Using PBE in GPAW, we calculated the densities of states near the Fermi level of 20 crystals that contain hafnium, and the results are listed below. The geometries come from an earlier relaxation with PBEsol. Mean atomic mass needs no calculation of the crystal. It is fixed by the formula.

| crystal | mean atomic mass (u) | DOS within 0.2 eV of the Fermi level (states/eV per atom) |
|---|---|---|
| HfCoNiSi2 (I-4m2) | 70.46 | 0.670 |
| HfW4C5 (P-6m2) | 97.39 | 0.358 |
| Hf2TaNbSi4 (Pmmm) | 92.90 | 0.498 |
| HfTiVN3 (P3m1) | 53.22 | 0.481 |
| Hf2SiSn (P2_1/m) | 125.94 | 0.384 |
| ZrHf2TiN4 (Cm) | 69.01 | 0.366 |
| HfNb3Si4 (Pmmm) | 71.19 | 0.462 |
| HfTaC2 (R-3m) | 95.87 | 0.276 |
| HfCu (Cm) | 121.02 | 0.854 |
| HfTiSi3Ge (C2) | 63.87 | 0.346 |
| HfRu (CsCl type) | 139.78 | 0.235 |
| HfNbSiC (R3m) | 77.87 | 0.644 |
| HfTiN (Pmn2_1) | 80.12 | 0.448 |
| Hf2ZnCuSi4 (P-4m2) | 74.78 | 0.146 |
| HfNi2 (cubic Laves) | 98.63 | 0.633 |
| Hf2Ga3Au3 (Amm2) | 144.63 | 0.499 |
| ZrHfC2 (P4/mmm) | 73.43 | 0.139 |
| ZrHfN2 (P-6m2) | 74.43 | 0.260 |
| ZrHfW4 (F-43m) | 167.51 | 0.427 |
| HfCo2 (cubic Laves) | 98.79 | 1.317 |

For density of states near the Fermi level, the extremes are HfCo2 (1.317 states/eV per atom), with the highest value, and ZrHfC2 (0.139 states/eV per atom), with the lowest value. For these crystals, density of states near the Fermi level and mean atomic mass do not follow each other in any clear way.